We calculate the maximum zone-centre phonon frequency without LO shift and volume per atom of 10 crystals with the rock-salt structure with PW91, using VASP 6.6.1, and collect the results in the table below.

```
crystal  max. phonon at Γ, no LO shift (cm⁻¹)  volume per atom (Å³)
TiN                                    505.08                 9.594
HfN                                    486.26                11.683
ZrN                                    477.13                12.155
ScN                                    282.05                11.508
BaS                                    139.24                33.539
NaBr                                   125.67                27.270
GeSn                                   125.29                24.513
SnP                                    113.69                21.951
SnAs                                    79.50                24.524
SnSb                                    72.25                29.726
```

- The volume per atom ranges from 9.594 Å³ for TiN up to 33.539 Å³ for BaS.
- In general, a larger volume per atom goes with a lower maximum zone-centre phonon frequency without LO shift in this table.
- Compare BaS and SnP: the volume per atom is 33.539 Å³ for BaS and 21.951 Å³ for SnP, while the maximum zone-centre phonon frequency without LO shift is 139.24 cm⁻¹ and 113.69 cm⁻¹. So BaS has the larger volume per atom but a higher maximum zone-centre phonon frequency without LO shift.
- The series SnP 21.951 Å³, SnAs 24.524 Å³, SnSb 29.726 Å³ replaces one element by the next one down its group. The volume per atom grows at each step.